Table of mean nearest-neighbour distance and lattice parameter c for crystals of the NiAs type that contain tellurium

Using UPET with PET-OMAD-S, we computed the mean nearest-neighbour distance and lattice parameter c of 10 crystals of the NiAs type that contain tellurium. The results are listed in the table.

```
crystal  mean nearest-neighbour distance (Å)  c (Å)
SbTe                                    3.13  8.557
ZrTe                                    2.90  7.842
PbTe                                    3.24  7.795
SnTe                                    3.16  7.658
AsTe                                    2.94  7.618
GeTe                                    2.97  7.116
CdTe                                    3.01  6.943
BeTe                                    2.66  5.935
PdTe                                    2.79  5.602
RhTe                                    2.72  5.602
```

Of all the crystals in the table, PbTe had the largest mean nearest-neighbour distance (3.24 Å), and BeTe had the smallest mean nearest-neighbour distance (2.66 Å). Crystals with a larger mean nearest-neighbour distance tended to have a larger lattice parameter c as well. This did not hold for CdTe and ZrTe. The mean nearest-neighbour distance of CdTe was larger, 3.01 Å against 2.90 Å, yet its lattice parameter c was smaller, 6.943 Å against 7.842 Å. PbTe and SbTe likewise went against the tendency. In our results PbTe showed the larger mean nearest-neighbour distance (3.24 Å versus 3.13 Å) together with a smaller lattice parameter c (7.795 Å versus 8.557 Å). The series GeTe 2.97 Å, SnTe 3.16 Å, PbTe 3.24 Å replaced one element by the member below it in the same group, and each replacement raised the mean nearest-neighbour distance.